## Crystals that contain boron: density and mean nearest-neighbour distance

Using VASP and r2SCAN, we calculated the density and mean nearest-neighbour distance of 10 crystals that contain boron, and the table that follows lists them for each crystal.

```
crystal    structure  density (g/cm³)  mean nearest-neighbour distance (Å)
Al5BP2N4        P3m1             3.01                                 1.89
Nb3B2C          Amm2             7.12                                 1.96
LaB4          P4/mbm             5.39                                 1.98
CdSiB4          Pmmm             4.99                                 2.02
V3MnAl2B4         Cm             5.16                                 2.03
Al3B5As8          Cm             4.38                                 2.07
MgSi2B2         Pnnm             2.47                                 2.09
Ga2BAs2P        Imm2             4.94                                 2.18
Ru8Ge2BP        I4mm            10.09                                 2.28
Ga5BAs6         P3m1             5.26                                 2.35
```

The mean nearest-neighbour distance is largest for Ga5BAs6, at 2.35 Å, and smallest for Al5BP2N4, at 1.89 Å. A plot of the mean nearest-neighbour distance against the density would show the points scattered without a clear trend.